Crystals of space group Pmm2, calculated density of states near the Fermi level and volume per atom

Below are calculated values of the density of states near the Fermi level and volume per atom for 10 crystals of space group Pmm2. The method throughout was PBEsol, run in VASP. Not all of these crystals need exist outside calculations. Some are purely hypothetical, and these results say nothing about whether they can be made.

\begin{tabular}{lrr}
\hline
crystal & DOS within 0.2 eV of the Fermi level (states/eV per atom) & volume per atom (Å³) \\
\hline
MnCoNiPd & 0.86 & 12.196 \\
SrHf7 & 0.85 & 22.948 \\
HfNbW2C4 & 0.62 & 11.110 \\
CoPtW2 & 0.57 & 14.007 \\
PtIrW2 & 0.48 & 14.880 \\
TiTa2VSi4 & 0.43 & 14.679 \\
CuHg3S4 & 0.40 & 22.858 \\
Ba2TiRuO6 & 0.39 & 12.593 \\
Cu3BiP & 0.37 & 17.528 \\
HfMoN2 & 0.09 & 10.660 \\
\hline
\end{tabular}

Density of states near the Fermi level runs from 0.09 states/eV per atom for HfMoN2 up to 0.86 states/eV per atom for MnCoNiPd. As far as this table goes, knowing the volume per atom of a crystal tells one little about its density of states near the Fermi level. Although the volume per atom of SrHf7 (22.948 Å³) is close to that of CuHg3S4 (22.858 Å³), the density of states near the Fermi level is quite different, 0.85 states/eV per atom for SrHf7 and 0.40 states/eV per atom for CuHg3S4.